The elastic constant C12, formation energy and shear modulus of crystals that contain carbon

Using MACE-MPA-0 in MACE, I worked out the elastic constant C12, formation energy and shear modulus for 12 crystals that contain carbon, and these calculated values make up the table below.

| crystal | C12 (GPa) | formation energy (eV/atom) | shear modulus (GPa) |
|---|---|---|---|
| TaVSiC (R3m) | 124 | -0.4284 | 47.16 |
| Hf5NbC3N3 (P3m1) | 167 | -1.3730 | 168.13 |
| Si5Ge2PbC4 (R3) | 66 | 0.3176 | 37.77 |
| Co4Ni4CN (P4/mmm) | 128 | 0.1484 | 81.07 |
| Mg2Fe3Co3C2 (P-4m2) | 98 | -0.0376 | 82.38 |
| VWC2 (R3m) | 163 | 0.1683 | 31.34 |
| Nb3CN2 (P-6m2) | 251 | -0.7354 | 120.76 |
| ZrMoCN (P3m1) | 139 | -0.5089 | 99.86 |
| ZrHf2C2N (P3m1) | 152 | -1.3000 | 186.61 |
| Ta2Mo2CN (I-4m2) | 172 | -0.3920 | 74.14 |
| Nb3AlC2 (P6_3/mmc) | 143 | -0.5761 | 116.88 |
| Ta5Nb3C8 (R-3m) | 218 | -0.6073 | 202.51 |

Ta5Nb3C8 comes out with the highest shear modulus in the table, 202.51 GPa, whilst VWC2 has the lowest shear modulus, 31.34 GPa. The data suggest that the formation energy tends to decrease as the shear modulus increases, even if not every crystal follows this. One exception concerns Co4Ni4CN and TaVSiC. The shear modulus is higher for Co4Ni4CN (81.07 GPa) than for TaVSiC (47.16 GPa), while the formation energy of Co4Ni4CN, at 0.1484 eV/atom, is higher than that of TaVSiC, at -0.4284 eV/atom. Taking the 4 crystals that contain niobium on their own gives a mean shear modulus of 152.07 GPa, while the rest of the table averages 80.04 GPa. These results do not show whether all of the crystals can be made in practice, and some of them have only been proposed on paper.